Listed below are 9 crystals of four elements together with their formation energy, elastic constant C12, Young's modulus and elastic constant C33. Each value comes from a calculation with PBE+D3(BJ) in Quantum ESPRESSO 7.5.

\begin{tabular}{lrrrr}
\hline
crystal & formation energy (eV/atom) & C12 (GPa) & Young's modulus (GPa) & C33 (GPa) \\
\hline
InBAsN (P-6m2) & 0.4983 & 152.90 & 65.73 & 23.08 \\
Sb2Te2ICl (P3m1) & -0.4470 & 18.86 & 35.24 & 31.05 \\
AlBPN (P-6m2) & -0.4484 & 161.18 & 127.16 & 37.22 \\
Bi2Te2ICl (P3m1) & -0.5704 & 18.11 & 31.89 & 28.05 \\
AlGaSeS (P3m1) & -0.7066 & 26.83 & 50.25 & 38.73 \\
AlBPN (R3m) & -0.8136 & 77.52 & 293.13 & 407.25 \\
BiSbI3Cl3 (P3) & -0.8665 & 9.24 & 14.35 & 14.51 \\
InSbI3Cl3 (P3) & -0.9042 & 9.98 & 15.10 & 15.37 \\
Ca2H2BrCl (P4mm) & -1.5972 & 21.34 & 59.92 & 31.66 \\
\hline
\end{tabular}

In most cases, a higher Young's modulus goes together with a higher elastic constant C33. Comparing InBAsN with Sb2Te2ICl shows an exception. The Young's modulus of InBAsN is higher (65.73 GPa against 35.24 GPa), while its elastic constant C33 is lower (23.08 GPa against 31.05 GPa). The 3 crystals that contain aluminium have a mean elastic constant C33 of 161.07 GPa. For the others, the mean is 23.95 GPa. Of the crystals in the table, AlBPN (R3m) has the highest elastic constant C33, at 407.25 GPa, and BiSbI3Cl3 has the lowest, at 14.51 GPa.